## Minimum direct gaps of crystals of space group R-3m

For 11 crystals of space group R-3m I calculated minimum direct gaps with HSEsol. The runs were done in VASP 6.6.1, and the results are in the table. The input structures are PBE+D3(BJ)-relaxed. The average atomic mass column is taken from the chemical formula, not computed.

```
crystal  mean atomic mass (u)  minimum direct gap (eV)
GaS                        51                     2.37
Bi2Se3                    131                     0.50
As2S3                      49                     1.10
Bi2S3                     103                     0.99
MgI2                       93                     4.58
Sb2S3                      68                     0.49
Y2Te2S                     93                     1.31
Nb3Br8                     83                     0.16
ZrNCl                      47                     3.20
CdCl2                      61                     4.87
HfBrN                      91                     3.46
```

I see no consistent connection between minimum direct gap and mean atomic mass in these data.